**Crystals that contain magnesium, calculated Debye temperature, mean nearest-neighbour distance and elastic constant C44**

Table lists 16 crystals that contain magnesium with Debye temperature, mean nearest-neighbour distance and elastic constant C44, calculated with PET-OMAD-S in UPET 0.3.1. The mean atomic mass column comes from the formula, not from the calculations.

\begin{tabular}{lrrrr}
\hline
crystal & elastic Debye temperature (K) & mean nearest-neighbour distance (Å) & mean atomic mass (u) & C44 (GPa) \\
\hline
MgO (zinc blende) & 613.76 & 1.9832 & 20.15 & 78 \\
MgZnGe2O6 (R3) & 581.97 & 1.9018 & 33.09 & 55 \\
CaMgSi (P4/nmm) & 474.60 & 2.8423 & 30.82 & 37 \\
MgZnO2 (R3m) & 467.34 & 1.9708 & 30.42 & 36 \\
Li3MgAl4 (P-4m2) & 400.54 & 2.7831 & 19.13 & 25 \\
Li2MgSb (P4/mmm) & 356.29 & 2.9861 & 39.99 & 22 \\
MgZn2Cu (P4/mmm) & 304.78 & 2.6017 & 54.65 & 68 \\
MgZn2CdS4 (I-42m) & 298.78 & 2.3709 & 49.46 & 32 \\
MgZn2CdS4 (R3m) & 295.55 & 2.3629 & 49.46 & 20 \\
MgZnCd2S4 (P3m1) & 259.33 & 2.4192 & 55.34 & 16 \\
MgSiAs2 (P3m1) & 255.02 & 2.3837 & 50.56 & 22 \\
Mg2HgS3 (P3m1) & 232.54 & 2.4605 & 57.56 & 15 \\
Mg3Bi (Cu3Au type) & 194.03 & 3.2276 & 70.47 & 13 \\
MgTl2C2 (P-3m1) & 179.28 & 2.3569 & 91.42 & 12 \\
MgCd2Te2S (I-4m2) & 172.37 & 2.6677 & 89.40 & 16 \\
MgHgTeSe (R3m) & 144.01 & 2.6768 & 107.87 & 9 \\
\hline
\end{tabular}

MgO has the highest Debye temperature in the table, 613.76 K. MgHgTeSe has the lowest, 144.01 K. In most rows a higher Debye temperature goes with a lower mean atomic mass. MgZnGe2O6 and Li3MgAl4 go against the trend. Debye temperature: 581.97 K and 400.54 K. Mean atomic mass: 33.09 u and 19.13 u, so the mean atomic mass of MgZnGe2O6 is higher. MgZn2Cu against MgZn2CdS4 (R3m) is a further case. The Debye temperature of MgZn2Cu is higher (304.78 K against 295.55 K), while its mean atomic mass, at 54.65 u, is higher than the 49.46 u found for MgZn2CdS4 (R3m). Mean Debye temperature: 554.36 K for the 3 crystals that contain oxygen, 274.39 K for the others.